This table gives calculated transverse speed of sound, Poisson's ratio and mean nearest-neighbour distance for 6 crystals that contain ruthenium. The calculations used PBEsol and were run in the unnamed code. The mean atomic mass is not a calculated result. It follows from the formula.

| crystal | structure | mean atomic mass (u) | transverse speed of sound (km/s) | Poisson's ratio | mean nearest-neighbour distance (Å) |
|---|---|---|---|---|---|
| PdRu | P-3m1 | 104 | 2.770 | 0.3377 | 2.63 |
| Ba2CeRuO6 | Fm-3m | 61 | 3.021 | 0.3184 | 2.19 |
| IrRu | P-3m1 | 147 | 3.136 | 0.2951 | 2.65 |
| AlCuRu2 | Heusler | 73 | 3.283 | 0.3067 | 2.56 |
| Al4CoNiRu2 | I4/mmm | 53 | 3.929 | 0.2638 | 2.52 |
| TiAlCoRu | F-43m | 59 | 4.060 | 0.2573 | 2.55 |

On the whole, the transverse speed of sound drops as the Poisson's ratio rises, though not in every case. AlCuRu2 and IrRu run the other way. The Poisson's ratio of AlCuRu2, at 0.3067, is higher than the 0.2951 of IrRu, yet the transverse speed of sound of AlCuRu2 is higher, at 3.283 km/s against 3.136 km/s. By Poisson's ratio, PdRu comes out on top with 0.3377 and TiAlCoRu at the bottom with 0.2573. Averaged over the 3 crystals that contain aluminium, the Poisson's ratio is 0.2759. For the others it is 0.3171.